Maximum shift of a host atom and maximum gap near the Fermi level for a set of point defects in crystals that contain aluminium

This table contains 8 point defects in crystals that contain aluminium together with their maximum shift of a host atom and maximum gap near the Fermi level, each calculated with r2SCAN as implemented in VASP 6.6.1.

```
crystal     crystal structure                                              defect  max. shift of a host atom (Å)  max. gap near the Fermi level (eV)
AlGa3In4N8               P3m1   Al-on-Ga antisite (site 3 of 3), cell of 48 atoms                           0.06                               0.547
Al3Ga2Sb5                Imm2  Al-on-Sb antisite (next to 4 Al), cell of 30 atoms                           0.12                               0.845
Al3As2P                 I-4m2  As-on-Al antisite (next to 4 As), cell of 30 atoms                           0.14                               1.066
Al3Ga5As8                  Cm                   Li interstitial, cell of 33 atoms                           0.09                               1.277
ScAl2Ga3N6                 Cm          Ga vacancy (site 3 of 3), cell of 35 atoms                           0.25                               1.626
ScAl2N3                    Cm   Al-on-Sc antisite (site 2 of 2), cell of 36 atoms                           0.21                               4.004
ScAl2GaO6                  R3                    H interstitial, cell of 41 atoms                           0.37                               4.568
ScAlO3                    R32                 Sc-on-Al antisite, cell of 40 atoms                           0.17                               4.932
```

The H interstitial in ScAl2GaO6 has the largest maximum shift of a host atom of all entries, 0.37 Å, while the Al-on-Ga antisite in AlGa3In4N8 has the smallest maximum shift of a host atom, 0.06 Å. For most pairs of crystals in the table, the one with the larger maximum gap near the Fermi level also has the larger maximum shift of a host atom. An exception is the Sc-on-Al antisite in ScAlO3: its maximum gap near the Fermi level is larger than that of the Ga vacancy in ScAl2Ga3N6 (4.932 eV against 1.626 eV), yet its maximum shift of a host atom is smaller (0.17 Å against 0.25 Å). The 4 crystals that contain scandium have a mean maximum shift of a host atom of 0.25 Å, compared with 0.10 Å for the others.